# Point defects in crystals that contain aluminium: calculated maximum shift of a host atom and maximum atomic spin moment

The table below contains 6 point defects in crystals that contain aluminium, together with their maximum shift of a host atom and maximum atomic spin moment as calculated in Quantum ESPRESSO with PBE.

```
crystal	crystal structure	defect	max. shift of a host atom (Å)	max. spin moment of an atom (μB)
AlAs	zinc blende	Al-on-As antisite, cell of 32 atoms	0.094	0.24
InAlN2	Pmc2_1	In vacancy, cell of 31 atoms	0.252	0.47
Al2AsP	R3m	P interstitial, +1.2% biaxial strain in the (0001) plane, cell of 29 atoms	1.076	0.13
Al2O3	R3m	Al interstitial, cell of 36 atoms	2.122	0.03
Al5GaN6	Cm	H interstitial, cell of 37 atoms	0.500	0.08
ScAlCS	Pmm2	Sc vacancy, cell of 31 atoms	0.428	0.26
```

Of all crystals listed, the Al interstitial in Al2O3 has the largest maximum shift of a host atom (2.122 Å), while the Al-on-As antisite in AlAs has the smallest (0.094 Å). In most cases, the crystals with a larger maximum shift of a host atom are those with a smaller maximum atomic spin moment. One exception concerns the In vacancy in InAlN2 and the Al-on-As antisite in AlAs. The maximum shift of a host atom is larger for the In vacancy in InAlN2 (0.252 Å) than for the Al-on-As antisite in AlAs (0.094 Å), while the maximum atomic spin moment of the In vacancy in InAlN2, at 0.47 μB, is larger than that of the Al-on-As antisite in AlAs, at 0.24 μB.